Mean nearest-neighbour distance and surface energy for a set of films with (110) faces

We calculated the mean nearest-neighbour distance and surface energy for 9 films with (110) faces using MEAM in LAMMPS, and the results are gathered in the table.

| crystal | crystal structure | film | mean nearest-neighbour distance (Å) | surface energy (J/m²) |
|---|---|---|---|---|
| LiMg(110) | CsCl type | 19.4 Å | 2.94 | 0.6 |
| Ti(110) | fcc | 14.3 Å | 2.86 | 2.6 |
| Mo(110) | bcc | 8.8 Å | 2.73 | 2.8 |
| Rh(110) | fcc | 8.0 Å | 2.68 | 2.9 |
| AlPt(110) | CsCl type | 8.6 Å | 2.63 | 1.9 |
| NiPd(110) | P4/mmm | 7.5 Å | 2.58 | 1.7 |
| MnNi(110) | P4/mmm | 6.2 Å | 2.48 | 1.3 |
| Fe(110) | bcc | 10.0 Å | 2.46 | 2.3 |
| AlN(110) | zinc blende | 10.9 Å | 1.88 | 1.8 |

The mean nearest-neighbour distance spans a range from 1.88 Å for AlN(110) up to 2.94 Å for LiMg(110), which mark the smallest and largest values in the set. Knowing the mean nearest-neighbour distance of a crystal here tells you little about its surface energy, because the two do not track each other in any clear way. Although the mean nearest-neighbour distance of MnNi(110) (2.48 Å) nearly matches that of Fe(110) (2.46 Å), the surface energy of MnNi(110) is 1.3 J/m², well away from the 2.3 J/m² of Fe(110).